# Point defects in crystals that contain selenium: maximum gap near the Fermi level and distance to the site's neighbours

The maximum gap near the Fermi level and distance to the site's neighbours of 11 point defects in crystals that contain selenium fill the table below. None of these numbers is measured. VASP 6.6.1 computes them all with PBE+D3(BJ).

```
crystal    crystal structure                                                                defect  max. gap near the Fermi level (eV)  mean distance to neighbours (Å)
Sb2Te2Se                 R3m                                            Si-doped, cell of 35 atoms                                 0.2                           2.7616
Bi2Te2Se                P2/m                                                               12.5% I                                 0.2                           3.3334
W2TeSe3               Pmn2_1                                                               16.7% I                                 0.3                           2.8097
Sb2TeSeS                 R3m  Br-doped, −1.5% biaxial strain in the (0001) plane, cell of 35 atoms                                 0.4                           3.0725
Ga3InSe4                  Cm                                                              8.33% Si                                 0.4                           2.4266
Mo2TeSeS2               P3m1    Ta-doped, −3% biaxial strain in the (0001) plane, cell of 24 atoms                                 0.5                           2.3897
WMoSe3S               Pmn2_1                                                               8.33% P                                 0.5                           2.4190
W3Se2S4                 P3m1                                            Br-doped, cell of 36 atoms                                 0.5                           2.6423
WMoTeSe3                P3m1                                             S-doped, cell of 24 atoms                                 0.6                           2.4215
WMoSe4                 P-6m2                   6.25% Cl, +0.75% biaxial strain in the (0001) plane                                 0.6                           2.5102
HfSeS                     Cm                                                               16.7% N                                 0.7                           2.0451
```

Where the distance to the site's neighbours is larger, the maximum gap near the Fermi level tends to be smaller. Compare WMoSe4 with 6.25% Cl with Ta-doped Mo2TeSeS2. The distance to the site's neighbours is larger for WMoSe4 with 6.25% Cl, 2.5102 Å against 2.3897 Å, and still the maximum gap near the Fermi level of WMoSe4 with 6.25% Cl is larger: 0.6 eV against 0.5 eV. Br-doped Sb2TeSeS and Si-doped Sb2Te2Se break the pattern too. Br-doped Sb2TeSeS has the larger distance to the site's neighbours, 3.0725 Å against 2.7616 Å, yet its maximum gap near the Fermi level of 0.4 eV is larger than the 0.2 eV of Si-doped Sb2Te2Se. Between HfSeS with 16.7% N, at 2.0451 Å, and Bi2Te2Se with 12.5% I, at 3.3334 Å, lie the distances to the site's neighbours of all the other crystals. Among the crystals, 6 contain tellurium. Their mean distance to the site's neighbours is 2.7981 Å, against 2.4086 Å for all the others.